Mean nearest-neighbour distance and surface energy for a set of films that contain potassium

The table lists the mean nearest-neighbour distance and surface energy of 12 films that contain potassium. All values were calculated with PET-OMat-S in UPET.

```
crystal         crystal structure    film  mean nearest-neighbour distance (Å)  surface energy (J/m²)
KLaAl8(010)                  C2/m   8.9 Å                               2.8036                   0.75
KScTeS(11-20)                 R3m   6.1 Å                               2.7330                   0.42
KNdTe2(11-20)                R-3m   4.6 Å                               3.1599                   0.32
KInTe2(101)                I4/mcm  11.4 Å                               2.9817                   0.26
K2PdC2(11-20)               P-3m1   5.2 Å                               2.0344                   0.24
KLi2PS4(100)                I-42m  16.3 Å                               2.3038                   0.24
K3Sb(0001)               P6_3/mmc  10.7 Å                               3.5904                   0.17
Cs2KScCl6(110)              Fm-3m  15.7 Å                               2.7836                   0.16
KIO4(001)                  I4_1/a   9.7 Å                               1.9782                   0.14
RbKIBr(110)                P4/mmm  10.6 Å                               3.5034                   0.08
K2WCl6(111)                 Fm-3m  11.5 Å                               2.6168                   0.04
K2Ge2CS(11-20)               P3m1   7.0 Å                               2.4353                  −0.26
```

The mean nearest-neighbour distance and the surface energy showed no clear relation in this table. The mean nearest-neighbour distance was about the same for KLaAl8(010) (2.8036 Å) and Cs2KScCl6(110) (2.7836 Å), while the surface energy was not: 0.75 J/m² for KLaAl8(010), 0.16 J/m² for Cs2KScCl6(110). Of all entries, K3Sb(0001) had the largest mean nearest-neighbour distance, at 3.5904 Å, and KIO4(001) the smallest, at 1.9782 Å.